This table gives maximum atomic spin moments for 15 crystals of space group R-3m. They were computed in GPAW at the PBEsol level. The crystal structures were relaxed beforehand with PBE. The mean atomic mass is taken from the formula rather than from the calculations.

| crystal | max. spin moment of an atom (μB) | mean atomic mass (u) |
|---|---|---|
| Ce2Zn17 | 0.644 | 73.25 |
| GaFe3Bi | 2.156 | 89.25 |
| KCrSe2 | 2.859 | 62.26 |
| Mn2PF | 3.683 | 39.96 |
| Mn3Co3S8 | 2.714 | 42.72 |
| Mn2PI | 3.603 | 66.94 |
| In2Fe3 | 2.173 | 79.43 |
| LiNiO2 | 0.766 | 24.41 |
| Fe4Pd | 2.726 | 65.96 |
| FeNiO2 | 3.600 | 36.63 |
| Mn2GaAg4Si | 3.761 | 79.90 |
| VMnN2 | 2.517 | 33.47 |
| CrPdO2 | 2.607 | 47.60 |
| Mn2PCl | 3.655 | 44.08 |
| Mn2PBr | 3.632 | 55.19 |

The largest maximum atomic spin moment in the table belongs to Mn2GaAg4Si, at 3.761 μB, and the smallest to Ce2Zn17, at 0.644 μB. The maximum atomic spin moment and the mean atomic mass show no clear relation in this table. The maximum atomic spin moment hardly differs between Mn2PI (3.603 μB) and FeNiO2 (3.600 μB), while the mean atomic mass does: 66.94 u against 36.63 u.